Results for crystals of three elements: Poisson's ratio, longitudinal speed of sound and elastic constant C44

The values of Poisson's ratio, longitudinal speed of sound and elastic constant C44 shown here for 8 crystals of three elements were obtained from calculations with Stillinger-Weber, run in LAMMPS.

| crystal | Poisson's ratio | longitudinal speed of sound (km/s) | C44 (GPa) |
|---|---|---|---|
| Cd7Se2S5 (I-4m2) | 0.2329 | 4.63 | 43.07 |
| Cd3TeS2 (P3m1) | 0.2614 | 4.19 | 28.98 |
| Cd4HgSe5 (I-4m2) | 0.2731 | 3.82 | 32.61 |
| ZnCdSe2 (I-42d) | 0.2853 | 4.25 | 36.94 |
| Zn4Te3Se (I-42m) | 0.3238 | 4.21 | 30.37 |
| HgZnTe2 (R3m) | 0.3409 | 3.18 | 13.70 |
| Zn4TeS3 (P3m1) | 0.3495 | 5.84 | 25.76 |
| Zn5SeS4 (R3m) | 0.3526 | 5.24 | 25.35 |

Among these crystals, Cd7Se2S5 has the highest elastic constant C44, 43.07 GPa, and HgZnTe2 has the lowest, 13.70 GPa. On the whole, elastic constant C44 and Poisson's ratio move in opposite directions here: where the elastic constant C44 is higher, the Poisson's ratio is mostly lower. The comparison of ZnCdSe2 with Cd3TeS2 runs against the tendency: the elastic constant C44 of ZnCdSe2 is higher (36.94 GPa against 28.98 GPa), whereas its Poisson's ratio is higher (0.2853 against 0.2614). The mean elastic constant C44 is 35.40 GPa for the 4 crystals that contain cadmium and 23.80 GPa for all other entries.